This table holds calculated minimum direct gaps for 18 crystals that contain yttrium. The method is HSE06, and the program is VASP 6.6.1. The geometries come from an earlier relaxation with PBEsol. Mean atomic mass comes from the formula, not from the calculations.

```
crystal,minimum direct gap (eV),mean atomic mass (u)
YAuSn (half-Heusler),1.69,134.86
La5YO9 (R3),5.51,61.83
YInN2 (Pm),2.17,57.94
La2YScO6 (Amm2),5.14,50.77
YScInN3 (Cmmm),1.65,48.45
Y2MgS4 (spinel),2.78,47.19
YGaN2 (P-3m1),1.67,46.66
YSc2InN4 (I-4m2),1.83,43.71
LaYSc2O6 (R3),5.88,41.37
YbYAl2O6 (P-3m1),5.77,41.19
YScGa2N4 (Pm),3.08,41.17
Y3AlO6 (R3),6.36,38.97
YSc2N3 (P4/mmm),0.90,36.81
YSc2N3 (Immm),1.54,36.81
YSc4GaN6 (P4mm),1.00,35.21
YScAlN3 (Amm2),1.56,33.81
YAl2N3 (Immm),3.25,30.82
YAl5N6 (P2/m),3.14,25.65
```

Here minimum direct gap says little about mean atomic mass. Minimum direct gap ranges from 0.90 eV for YSc2N3 (P4/mmm) to 6.36 eV for Y3AlO6. The minimum direct gap of YAuSn (1.69 eV) is close to that of YGaN2 (1.67 eV). Their mean atomic masses, 134.86 u and 46.66 u, are not.